### Lattice parameter a, density and lattice parameter b of crystals of space group Pnnm that contain selenium

For 7 crystals of space group Pnnm that contain selenium I calculated the lattice parameter a, density and lattice parameter b with PBE, using GPAW, and collected the results below. Mean atomic mass is listed for reference. It follows from the formula.

```
crystal   a (Å)  mean atomic mass (u)  density (g/cm³)  b (Å)
VSe2     5.4703                 69.63              5.9   6.30
FeHSe2   5.2831                 53.70              6.2   5.91
CuSe2    5.0526                 73.83              6.1   6.24
RuSe2    4.9198                 86.34              7.7   6.01
OsSe2    4.9133                116.06             10.2   6.01
CoSe2    4.8914                 72.29              6.9   5.83
FeSe2    4.8078                 71.26              7.1   5.79
```

- VSe2 has the largest lattice parameter b in the table at 6.30 Å, and FeSe2 the smallest at 5.79 Å.
- Crystals with a larger lattice parameter b mostly have a larger lattice parameter a as well, though not in every case.
- RuSe2 and FeHSe2 go against this. RuSe2 has the larger lattice parameter b of the two (6.01 Å against 5.91 Å), yet its lattice parameter a is smaller: 4.9198 Å against 5.2831 Å.

Measured volumes are usually a little smaller than those from PBE, so measured densities tend to be a bit higher.